## Calculated volume per atom and density of states near the Fermi level of crystals of space group P6_3/mmc

The table below gives the volume per atom and density of states near the Fermi level of 11 crystals of space group P6_3/mmc. All values were obtained from PBEsol calculations carried out in VASP.

| crystal | volume per atom (Å³) | DOS within 0.2 eV of the Fermi level (states/eV per atom) |
|---|---|---|
| NaNiO2 | 11.62 | 0.563 |
| FeNiGe | 11.63 | 1.058 |
| CoPtSi | 12.21 | 0.582 |
| Ni3Sn | 12.43 | 0.590 |
| Zr2CO | 12.55 | 0.255 |
| Ti2SnB | 15.58 | 0.354 |
| Au2Ge | 17.61 | 0.287 |
| Mg3Pt2 | 19.67 | 0.411 |
| LaInPd2 | 21.34 | 0.526 |
| ThSi | 32.58 | 0.401 |
| NaSb | 35.62 | 0.700 |

At 35.62 Å³, the volume per atom of NaSb is the largest in the set. The smallest value, 11.62 Å³, belongs to NaNiO2. Within this set, the volume per atom does not vary with the density of states near the Fermi level in any systematic way. The mean volume per atom is 11.89 Å³ for the 3 crystals that contain nickel and 20.89 Å³ for those that do not.